**Results for crystals that contain gold: basal-plane Drude plasma energy, density of states near the Fermi level and product of resistivity and mean free path**

The basal-plane Drude plasma energy, density of states near the Fermi level and product of resistivity and mean free path of 9 crystals that contain gold were computed at the PBEsol level with VASP. The table below collects the results. The mean atomic mass was not a result of the calculations. It followed directly from the formula.

| crystal | structure | basal-plane Drude plasma energy (eV) | DOS within 0.2 eV of the Fermi level (states/eV per atom) | mean atomic mass (u) | resistivity × mean free path (×10⁻¹⁶ Ω m²) |
|---|---|---|---|---|---|
| Ni3AuSn2 | P6/mmm | 3.59 | 0.59 | 101.74 | 14.498 |
| LaAu2B2 | I4/mmm | 4.51 | 0.31 | 110.89 | 14.920 |
| SrAu5 | P6/mmm | 4.74 | 0.33 | 178.75 | 13.814 |
| TaAu | P4/nmm | 4.96 | 0.99 | 188.96 | 9.579 |
| InNi3AuBi | P3m1 | 5.02 | 0.43 | 116.14 | 13.403 |
| Au2PdSn | P-6m2 | 6.48 | 0.47 | 154.77 | 10.492 |
| Au3Pt | I4/mmm | 6.58 | 0.34 | 196.50 | 10.674 |
| In2Au | P4/mmm | 7.10 | 0.34 | 142.20 | 12.025 |
| Cu2Au2SnSb | I4mm | 7.27 | 0.31 | 126.92 | 11.978 |

Crystals with a higher mean atomic mass mostly had a smaller product of resistivity and mean free path. One exception was SrAu5: its mean atomic mass was higher than that of Cu2Au2SnSb (178.75 u against 126.92 u), yet its product of resistivity and mean free path was larger (13.814 ×10⁻¹⁶ Ω m² against 11.978 ×10⁻¹⁶ Ω m²). The calculated product of resistivity and mean free path was largest for LaAu2B2 (14.920 ×10⁻¹⁶ Ω m²) and smallest for TaAu (9.579 ×10⁻¹⁶ Ω m²).